This table holds change in volume per atom, maximum gap near the Fermi level and distance to the site's neighbours of 11 point defects in crystals that contain tin, each computed with PBE+D3(BJ) using VASP 6.6.1.

| crystal | crystal structure | defect | change in volume (%) | max. gap near the Fermi level (eV) | mean distance to neighbours (Å) |
|---|---|---|---|---|---|
| HfSnS4 | P-3m1 | P-doped, cell of 24 atoms | -1.691 | 0.454 | 2.57 |
| SnPbO2 | P4/nmm | 6.25% N, +1.6% biaxial strain in the (001) plane | -0.444 | 0.599 | 2.30 |
| SnO | Pmn2_1 | 6.25% F, −0.5% biaxial strain in the (010) plane | -0.794 | 1.148 | 2.38 |
| WSnSeS3 | P3m1 | Br-doped, cell of 24 atoms | 0.956 | 0.219 | 2.63 |
| SnS2 | CdI2 type | Sb-doped, −1.2% biaxial strain in the (0001) plane, cell of 27 atoms | -0.068 | 0.426 | 2.62 |
| Sn3SeS5 | Cm | 6.67% As | -2.043 | 0.515 | 2.70 |
| HfSn2S6 | C2/m | P-doped, cell of 27 atoms | -2.115 | 0.252 | 2.59 |
| Sn2SeS3 | Pmc2_1 | P-doped, cell of 24 atoms | -2.252 | 0.271 | 2.60 |
| PtSnS4 | P2/m | 12.5% As, −2.25% biaxial strain in the (001) plane | 1.628 | 0.232 | 2.65 |
| Pt3SnSe2S6 | P3m1 | Cl-doped, cell of 36 atoms | 0.755 | 0.237 | 2.51 |
| SnSeS | Cm | Te-doped, cell of 27 atoms | 1.441 | 0.609 | 2.89 |

SnO with 6.25% F has the largest maximum gap near the Fermi level (1.148 eV), Br-doped WSnSeS3 the smallest (0.219 eV). The maximum gap near the Fermi level and the change in volume per atom show no clear relation in this table. SnPbO2 with 6.25% N and Te-doped SnSeS have nearly the same maximum gap near the Fermi level (0.599 eV and 0.609 eV), but their change in volume per atom differs clearly: -0.444 % against 1.441 %.